### Distance to the site's neighbours and change in volume per atom of silicon-doped crystals

Below you'll find distance to the site's neighbours and change in volume per atom for 11 silicon-doped crystals. These are calculated values. I used UPET with PET-OMat-S.

```
crystal	crystal structure	defect	mean distance to neighbours (Å)	change in volume (%)
HgGeSb2	R3m	Si-doped, cell of 28 atoms	2.522	-2.72
B2PN	R3m	Si-doped, cell of 28 atoms	1.929	0.25
Zn2GeSnO6	R3	Si-doped, cell of 40 atoms	1.850	-1.45
AlGaIn2As4	I-4	Si-doped, cell of 32 atoms	2.426	-0.15
Li3SbS3	R-3	Si-doped, cell of 28 atoms	2.166	1.16
Ga3In4AsP6	Cm	Si-doped, cell of 28 atoms	2.500	0.57
LiAl2Rh	Heusler	Si-doped, cell of 32 atoms	2.553	-0.51
Zn3AlGaO6	R3m	Si-doped, cell of 44 atoms	1.747	-1.43
GaAlN2	I-42d	Si-doped, cell of 32 atoms	1.793	-1.09
Hf2TiCN2	P3m1	Si-doped, cell of 24 atoms	2.408	4.51
MgAgSb	P4/nmm	Si-doped, cell of 24 atoms	2.820	-2.14
```

There is no clear trend between change in volume per atom and distance to the site's neighbours in these crystals. The change in volume per atom ranges from -2.72 % for Si-doped HgGeSb2 to 4.51 % for Si-doped Hf2TiCN2.